**The mean nearest-neighbour distance and formation energy of crystals that contain selenium**

Using SevenNet at the SevenNet-0 level, we calculated the mean nearest-neighbour distance and formation energy of 10 crystals that contain selenium. The table summarizes the results.

```
crystal             mean nearest-neighbour distance (Å)  formation energy (eV/atom)
Sc3BiSe2O4 (Amm2)                                  2.31                      −2.433
BaZrSe3 (P6_3/mmc)                                 2.89                      −1.624
Zr3HfSe8 (I-42m)                                   2.75                      −1.176
MgMnSe2 (Fd-3m)                                    2.73                      −0.794
CdPbSe2 (R-3m)                                     2.97                      −0.524
TiGeSe4 (Cmmm)                                     2.53                      −0.522
MnCdSe2 (P3m1)                                     2.59                      −0.513
CsW2Se6 (Fd-3m)                                    2.67                      −0.284
Ge2SnTe2Se (Cm)                                    2.80                      −0.221
CdPtSe2 (P-3m1)                                    2.84                      −0.201
```

The mean nearest-neighbour distance varies without a discernible dependence on the formation energy. At the extremes of formation energy lie CdPtSe2, with −0.201 eV/atom, and Sc3BiSe2O4, with −2.433 eV/atom.